# Table of mean nearest-neighbour distance, minimum optical phonon frequency, Young's modulus and density: crystals of four elements

The table lists mean nearest-neighbour distance, minimum optical phonon frequency, Young's modulus and density for 11 crystals of four elements, calculated with PET-OMat-S in UPET 0.3.1.

```
crystal     structure  mean nearest-neighbour distance (Å)  min. optical phonon at Γ (cm⁻¹)  Young's modulus (GPa)  density (g/cm³)
Zn2GeSnN4          Pc                                 1.97                           106.16                 195.31             6.12
YbNi2SiGe        I4mm                                 2.45                           107.46                 139.32             8.55
MgCdAsCl         P3m1                                 2.57                            25.09                  26.87             3.50
W2MoSi4Ge2       C2/m                                 2.62                           149.91                 344.79             9.37
Y2AlGaPd8        Cmmm                                 2.64                            36.29                 120.32             8.77
Sr2CrFeSe6      Fm-3m                                 2.67                          -119.30                  10.82             5.21
MnFePdPt         Pmm2                                 2.69                            98.18                 183.85            11.87
VSnN2F2            Pm                                 1.99                           112.85                 133.78             5.30
AlIn4AsN4        Imm2                                 2.17                            43.61                  94.72             6.06
Li2Cu2SnS4      I-42m                                 2.42                            61.10                  48.86             3.58
CoCuSiGe       Pmc2_1                                 2.33                           113.18                 131.46             6.92
```

The highest Young's modulus belongs to W2MoSi4Ge2 (344.79 GPa), the lowest to Sr2CrFeSe6 (10.82 GPa). As minimum optical phonon frequency rises, Young's modulus mostly rises too. Against this tendency, the minimum optical phonon frequency of CoCuSiGe exceeds that of Zn2GeSnN4 (113.18 cm⁻¹ against 106.16 cm⁻¹), while its Young's modulus is lower: 131.46 GPa against 195.31 GPa. VSnN2F2 and MnFePdPt are another exception. VSnN2F2 has the higher minimum optical phonon frequency (112.85 cm⁻¹ against 98.18 cm⁻¹), yet its Young's modulus is lower than that of MnFePdPt (133.78 GPa against 183.85 GPa). The 4 crystals that contain germanium have a mean Young's modulus of 202.72 GPa. The others average 88.46 GPa. Any negative value in the table is an imaginary frequency, which shows that the structure is not stable in this form.